# A table of Fermi velocity, formation energy and density of states near the Fermi level for crystals that contain zirconium

The table below lists 11 crystals that contain zirconium with their Fermi velocity, formation energy and density of states near the Fermi level, all of them calculated with LDA in GPAW 26.7.0.

| crystal | mean Fermi velocity (×10⁵ m/s) | formation energy (eV/atom) | DOS within 0.2 eV of the Fermi level (states/eV per atom) |
|---|---|---|---|
| ZrTiN2 (R-3m) | 6.99 | -2.13 | 0.4 |
| ZrZnCu2 (Heusler) | 5.66 | -0.26 | 0.3 |
| ZrAs (rock salt) | 7.48 | -1.19 | 0.5 |
| ZrCu (CsCl type) | 3.15 | -0.13 | 1.3 |
| ZrHf (CsCl type) | 4.33 | 0.09 | 1.6 |
| ZrMoCN (P3m1) | 3.75 | -0.94 | 0.4 |
| Zr2Au (I4/mmm) | 4.38 | -0.47 | 0.5 |
| ZrTaC2 (P4/mmm) | 7.41 | -0.84 | 0.3 |
| ZrC (R-3m) | 2.04 | 0.22 | 0.6 |
| ZrTiCN (P4/mmm) | 6.76 | -1.55 | 0.3 |
| ZrS (P4/nmm) | 5.36 | -1.76 | 0.6 |

ZrC comes out with the highest formation energy in the table, 0.22 eV/atom, while ZrTiN2 has the lowest, -2.13 eV/atom. On the whole, the higher the formation energy, the lower the Fermi velocity, as a rule rather than without fail. An exception is ZrTaC2: its formation energy is higher than that of ZrS (-0.84 eV/atom against -1.76 eV/atom), yet its Fermi velocity is higher (7.41 ×10⁵ m/s against 5.36 ×10⁵ m/s). Another exception shows up when you put ZrZnCu2 next to ZrMoCN. The formation energy of ZrZnCu2 is higher, -0.26 eV/atom to -0.94 eV/atom, while its Fermi velocity is higher, 5.66 ×10⁵ m/s to 3.75 ×10⁵ m/s.